# Computed maximum shift of a host atom, outward shift of the neighbours, defect formation energy and density of states near the Fermi level for point defects in crystals that contain calcium

Calculations with PBEsol in VASP have now been completed for 10 point defects in crystals that contain calcium, and the table presents the resulting maximum shift of a host atom, outward shift of the neighbours, defect formation energy and density of states near the Fermi level.

```
crystal     crystal structure                               defect  max. shift of a host atom (Å)  mean outward shift of neighbours (Å)  defect formation energy (eV)  DOS within 0.4 eV of the Fermi level (states/eV per atom)
Ca2GaSn                  Amm2  Ga-on-Sn antisite, cell of 28 atoms                           0.12                                 -0.11                           0.7                                                      0.447
CaNi2P2                I4/mmm         Ni vacancy, cell of 24 atoms                           0.06                                  0.00                           1.2                                                      0.472
Ca2Pd3Ge                 R-3m  Pd-on-Ge antisite, cell of 24 atoms                           0.12                                  0.08                           0.6                                                      0.364
CaCuP                P6_3/mmc   Cu-on-P antisite, cell of 24 atoms                           0.10                                  0.10                           3.2                                                      0.243
CaHfAg2Sn4             P4/mmm  Ca-on-Sn antisite, cell of 32 atoms                           0.23                                  0.04                          -0.3                                                      0.430
CaAl2             cubic Laves  Al-on-Ca antisite, cell of 24 atoms                           0.11                                 -0.02                           0.6                                                      0.509
CaLaCd2               Heusler  La-on-Cd antisite, cell of 32 atoms                           0.19                                  0.10                           1.7                                                      0.826
CaScPt4                 F-43m  Sc-on-Pt antisite, cell of 24 atoms                           0.17                                 -0.06                          -0.3                                                      0.617
CaCd3              Cu3Au type         Cd vacancy, cell of 31 atoms                           0.21                                  0.04                           0.6                                                      0.514
CaZn2Sb2                P-3m1         Ca vacancy, cell of 29 atoms                           0.13                                 -0.13                           2.9                                                      0.197
```

A comparison of defect formation energy and outward shift of the neighbours across the table reveals no clear trend.

The defect energies are stated for neutral defects, with atoms exchanged with the pure elements.